# Crystals of space group P3m1 that contain lead, elastic constant C13, elastic constant C11 and elastic constant C44

Computed with MACE-MPA-0 (MACE 0.3.16): elastic constant C13, elastic constant C11 and elastic constant C44 for 11 crystals of space group P3m1 that contain lead.

```
crystal,C13 (GPa),C11 (GPa),C44 (GPa)
ZrHfNbPb3O9,81.1,206.52,19.30
SiSn3Pb2,26.8,52.24,8.91
MnPbAsP,12.4,29.01,8.76
Si7PbC8,101.7,393.40,107.92
SiPbC2,132.0,218.95,34.87
Si4Ge2PbC3,32.4,201.41,11.69
SiGePb,34.1,75.10,12.14
Ge3Sn2Pb3,28.2,41.99,3.90
MgSnPbS3,44.2,79.97,36.71
GeSnPbC,44.5,96.01,6.22
Ge5Pb2C,40.7,75.78,15.79
```

Crystals with a higher elastic constant C13 mostly have a higher elastic constant C11 too. One exception is MgSnPbS3. Its elastic constant C13 is higher than that of Si4Ge2PbC3 (44.2 GPa vs 32.4 GPa), but its elastic constant C11 is lower (79.97 GPa vs 201.41 GPa). The 5 crystals that contain carbon have a mean elastic constant C11 of 197.11 GPa, the others 80.81 GPa.